For 20 point defects in crystals that contain zinc we calculated the defect formation energy, outward shift of the neighbours and maximum shift of a host atom with SevenNet-l3i5 in SevenNet, and the table collects the results.

```
crystal      crystal structure                                                                 defect  defect formation energy (eV)  mean outward shift of neighbours (Å)  max. shift of a host atom (Å)
K4ZnAsP                    R3m                                           Zn vacancy, cell of 27 atoms                         1.229                                  −1.1                          2.089
CaZnF4                  I4_1/a                                            F vacancy, cell of 23 atoms                         5.365                                  −0.3                          0.320
ZnTe                     I-4m2  Zn vacancy, +1.6% biaxial strain in the (001) plane, cell of 31 atoms                         0.675                                  −0.2                          0.247
Zn4CdTe4Se                 R3m                             Zn vacancy (site 1 of 4), cell of 29 atoms                         1.907                                  −0.2                          0.252
Zn2Cd4PdPt                Pmm2                             Cd vacancy (site 1 of 4), cell of 31 atoms                         0.669                                  −0.1                          0.327
MgZn2CdO4                 P3m1                             O vacancy (next to 4 Zn), cell of 31 atoms                         4.059                                  −0.1                          0.322
Mg4Zn3O7                    Cm                              O vacancy (site 1 of 7), cell of 27 atoms                         4.406                                  −0.1                          0.169
MgZn2S3                   P3m1                             Zn vacancy (site 2 of 2), cell of 23 atoms                         4.299                                  −0.1                          0.107
MgZn2As2P4               P-42m                                    As-on-Mg antisite, cell of 36 atoms                         1.125                                  −0.1                          0.156
Ca2ZnN2                 I4/mmm                                    Zn-on-Ca antisite, cell of 25 atoms                         2.834                                  −0.1                          0.081
Mg4ZnO5                   I4/m                    O vacancy (next to 4 Mg and 2 Zn), cell of 39 atoms                         5.380                                   0.0                          0.267
ZnSiSbAs                   R3m                                    Si-on-As antisite, cell of 28 atoms                         1.378                                   0.0                          0.042
ZnCu2PbS4                  I-4                             Cu vacancy (site 1 of 2), cell of 31 atoms                         1.308                                   0.0                          0.071
BaZnPF                  P4/nmm                                            F vacancy, cell of 31 atoms                         5.147                                   0.0                          0.169
ZnSnAsP                    R3m                                     Zn-on-P antisite, cell of 28 atoms                         0.782                                   0.0                          0.340
Na2ZnS2                   Ibam                                           Zn vacancy, cell of 29 atoms                         2.323                                   0.2                          0.834
CaZn2P2                  P-3m1                                    Ca-on-Zn antisite, cell of 30 atoms                        −0.494                                   0.2                          0.207
Cu2ZnSnS4                  I-4                                     Sn-on-S antisite, cell of 32 atoms                         1.805                                   0.2                          0.440
Mg2Zn3O5                   R3m                             Mg vacancy (site 1 of 2), cell of 29 atoms                         7.799                                   0.3                          0.312
Zn3Al2Ge3N8               Cmm2                             Ge vacancy (site 2 of 2), cell of 31 atoms                         3.764                                   0.6                          1.028
```

Sorting by outward shift of the neighbours tells you little about the maximum shift of a host atom. The two don't follow each other in any obvious way in this set. The maximum shift of a host atom is largest for the Zn vacancy in K4ZnAsP (2.089 Å) and smallest for the Si-on-As antisite in ZnSiSbAs (0.042 Å). We treat the defects as neutral, and the energies refer to exchanging atoms with the pure elements.